### Crystals of space group P6_3mc that contain carbon and their mean nearest-neighbour distance and band gap

VASP 6.6.1 calculations with TPSS supplied the mean nearest-neighbour distance and band gap of the 7 crystals of space group P6_3mc that contain carbon tabulated below.

| crystal | mean nearest-neighbour distance (Å) | band gap (eV) |
|---|---|---|
| TiSi2C3 | 1.916 | 1.1 |
| HfSi2C3 | 1.937 | 0.9 |
| SiC | 1.889 | 2.0 |
| GePb3C2 | 2.407 | 0.0 |
| Si3GeC2 | 1.978 | 0.0 |
| NbSiC2 | 1.963 | 0.0 |
| HfSiC2 | 1.951 | 1.0 |

A larger band gap goes, on the whole, with a smaller mean nearest-neighbour distance. HfSiC2 runs against this tendency: its band gap of 1.0 eV is larger than that of HfSi2C3 (0.9 eV), yet its mean nearest-neighbour distance, 1.951 Å, is larger than the 1.937 Å of HfSi2C3.